Listed are 6 crystals that contain nitrogen together with their volume per atom, minimum optical phonon frequency and density. The values were calculated in Quantum ESPRESSO with rVV10.

| crystal | volume per atom (Å³) | min. optical phonon at Γ (cm⁻¹) | density (g/cm³) |
|---|---|---|---|
| Al2PN (R3m) | 15.532 | 154 | 2.64 |
| AlN (P-6m2) | 12.935 | −121 | 2.63 |
| AlB2N3 (Fmm2) | 10.469 | 96 | 2.40 |
| BN (P-6m2) | 9.068 | 51 | 2.27 |
| BN (Fmm2) | 9.142 | 748 | 2.25 |
| BN (P6_3/mmc) | 9.144 | 39 | 2.25 |

The minimum optical phonon frequency ranges from −121 cm⁻¹ for AlN to 748 cm⁻¹ for BN (Fmm2). Comparing the density with the minimum optical phonon frequency across the table reveals no evident trend.

An imaginary phonon frequency is shown in the table as a negative value. Such a frequency indicates that the structure does not represent a stable form.